Below are calculated volume per atom, density and band gap for 7 crystals that contain oxygen. The values come from rVV10+U calculations run in VASP 6.6.1.

| crystal | structure | volume per atom (Å³) | density (g/cm³) | band gap (eV) |
|---|---|---|---|---|
| TlCuO2 | R-3m | 16.09 | 7.74 | 0.00 |
| ZnInTlO4 | R3m | 14.05 | 7.57 | 0.00 |
| ZnAlTlO4 | R3m | 12.04 | 7.11 | 0.94 |
| AgMo2BiO8 | I-4 | 13.79 | 6.39 | 2.16 |
| CrAgMoBiO8 | I-4 | 13.39 | 6.13 | 1.37 |
| Cr2AgBiO8 | I-4 | 12.87 | 5.90 | 1.40 |
| AlCuO2 | R-3m | 10.33 | 4.92 | 2.05 |

Crystals that contain thallium, 3 in total, average 0.31 eV in band gap. The remaining crystals average 1.75 eV. Band gap and density mostly move in opposite directions in this set. AgMo2BiO8 and Cr2AgBiO8 do not follow this: AgMo2BiO8 has the larger band gap (2.16 eV against 1.40 eV), but its density is higher (6.39 g/cm³ against 5.90 g/cm³).